Calculations with PET-OMat-S, run in UPET, provide the change in volume per atom and distance to the site's neighbours of the 13 yttrium-doped crystals in the table below.

| crystal | crystal structure | defect | change in volume (%) | mean distance to neighbours (Å) |
|---|---|---|---|---|
| Gd2O3 | Ia-3 | Y-doped, cell of 40 atoms | -0.342 | 2.307 |
| InP | zinc blende | Y-doped, cell of 32 atoms | 1.155 | 2.697 |
| La5Sb3 | P6_3/mcm | Y-doped, cell of 32 atoms | -0.765 | 3.337 |
| NbSi3C4 | P3m1 | Y-doped, cell of 32 atoms | 2.205 | 2.270 |
| LiZrAlPd | F-43m | Y-doped, cell of 32 atoms | 1.377 | 2.825 |
| Zr3HfC4 | Cmmm | Y-doped, −2.4% biaxial strain in the (110) plane, cell of 32 atoms | 0.797 | 2.386 |
| ScN | rock salt | Y-doped, cell of 54 atoms | 1.061 | 2.332 |
| ScGaN2 | R-3m | Y-doped, cell of 28 atoms | 2.168 | 2.317 |
| BaAuAs | P6_3/mmc | Y-doped, cell of 24 atoms | -3.116 | 3.366 |
| AcBa3 | P6_3/mmc | Y-doped, cell of 24 atoms | -3.199 | 4.157 |
| ZrSe2 | Pca2_1 | Y-doped, cell of 24 atoms | 1.590 | 2.895 |
| SrTiO3 | I4/mcm | Y-doped, cell of 40 atoms | -0.996 | 2.701 |
| ZrHfO4 | Cmmm | Y-doped, cell of 24 atoms | 2.484 | 2.241 |

Of all entries, Y-doped AcBa3 has the largest distance to the site's neighbours, at 4.157 Å, and Y-doped ZrHfO4 the smallest distance to the site's neighbours, at 2.241 Å. The distance to the site's neighbours and the change in volume per atom tend to move in opposite directions: a larger distance to the site's neighbours usually comes with a smaller change in volume per atom.

Y-doped ZrSe2 runs against this tendency: its distance to the site's neighbours is larger than that of Y-doped Gd2O3 (2.895 Å against 2.307 Å), yet its change in volume per atom is larger (1.590 % against -0.342 %). Y-doped Gd2O3 and Y-doped NbSi3C4 have nearly the same distance to the site's neighbours (2.307 Å and 2.270 Å) but clearly different changes in volume per atom (-0.342 % and 2.205 %).